For 6 crystals that contain cobalt, the table gives net spin moment per atom, degree of spin polarisation near the Fermi level and density of states near the Fermi level as calculated with OFR2 in VASP. The crystal structures come from an earlier relaxation with r2SCAN.

```
crystal,structure,net moment per atom (μB),degree of spin polarisation (%),DOS within 0.2 eV of the Fermi level (states/eV per atom)
CoCu7,P-6m2,0.2,35.7,0.50
FeCo4Ni4,I4/mmm,1.3,68.9,1.01
Co5Ni4,I4/mmm,1.2,69.2,1.01
Co7W,Fm-3m,1.0,71.2,0.87
Fe7Co,Fm-3m,2.5,75.0,1.12
TaAlCo2,Heusler,0.5,100.0,0.23
```

- The net spin moment per atom ranges from 0.2 μB for CoCu7 to 2.5 μB for Fe7Co.
- Net spin moment per atom and density of states near the Fermi level tend to rise together, with a larger net spin moment per atom mostly paired with a higher density of states near the Fermi level.
- TaAlCo2 and CoCu7 run against this: TaAlCo2 has the larger net spin moment per atom (0.5 μB against 0.2 μB), yet its density of states near the Fermi level is lower (0.23 states/eV per atom against 0.50 states/eV per atom).